## Longitudinal speed of sound and Debye temperature for crystals of space group P3m1

This table holds calculated longitudinal speed of sound and Debye temperature for 10 crystals of space group P3m1. The method is MACE-MPA-0, and the program is MACE 0.3.16.

```
crystal	longitudinal speed of sound (km/s)	elastic Debye temperature (K)
Ga2InSbAs2	3.727	215.02
FeMoSbP	4.904	351.34
LaGdSeO2	4.911	330.59
Ta3NbN4	4.928	258.26
SrCa3Mg8	5.209	323.88
NiIr2Ru	5.512	412.64
Co2Ir	5.599	438.13
NiIrRu2	5.881	453.41
ZrHfCrN3	6.360	520.38
ScAl2GaN4	8.079	623.80
```

As Debye temperature rises, longitudinal speed of sound mostly rises too. Against this tendency, the Debye temperature of FeMoSbP exceeds that of Ta3NbN4 (351.34 K against 258.26 K), while its longitudinal speed of sound is lower: 4.904 km/s against 4.928 km/s. The 3 entries that contain nitrogen average 6.456 km/s in longitudinal speed of sound, against 5.106 km/s for all other entries. Such calculations say nothing about whether every one of these crystals can be made, and some have been described only on paper.